Table of effective hole mass, effective electron mass, energy above the bulk and mean nearest-neighbour distance for sheets that contain iodine

Here we list 10 sheets that contain iodine together with their effective hole mass, effective electron mass, energy above the bulk and mean nearest-neighbour distance. The values are results of PBE+D3(BJ) calculations that we run in VASP.

```
crystal	form	hole mass (mₑ)	electron mass (mₑ)	energy above the bulk (J/m²)	mean nearest-neighbour distance (Å)
LiIO4	2 layers	2.2	0.83	0.38	1.8427
MgPb3I8	2 layers	1.5	0.28	0.20	3.1049
BiTeI	single layer	0.8	0.19	0.30	3.1181
SbI3	2 layers	2.3	0.35	0.22	3.0251
HfIN	2 layers	0.5	0.73	0.37	2.4426
CdI2	single layer	0.7	0.47	0.22	3.0056
CuI	4 layers	0.5	0.27	0.34	2.5937
BiI3	2 layers	2.5	0.35	0.21	3.0930
LiAuI4	2 layers	0.7	1.55	0.31	2.7125
Zn2PI	3 layers	0.2	0.18	0.34	2.4050
```

- The mean nearest-neighbour distance ranges from 1.8427 Å for LiIO4 to 3.1181 Å for BiTeI.
- In most cases, a larger mean nearest-neighbour distance goes together with a lower energy above the bulk.
- The tendency does not hold for BiTeI and BiI3. With 3.1181 Å against 3.0930 Å, BiTeI has the larger mean nearest-neighbour distance, yet its energy above the bulk (0.30 J/m²) is higher than that of BiI3 (0.21 J/m²).
- With 3.1181 Å and 3.0930 Å, BiTeI and BiI3 hardly differ in mean nearest-neighbour distance. Their energies above the bulk, 0.30 J/m² and 0.21 J/m², differ clearly.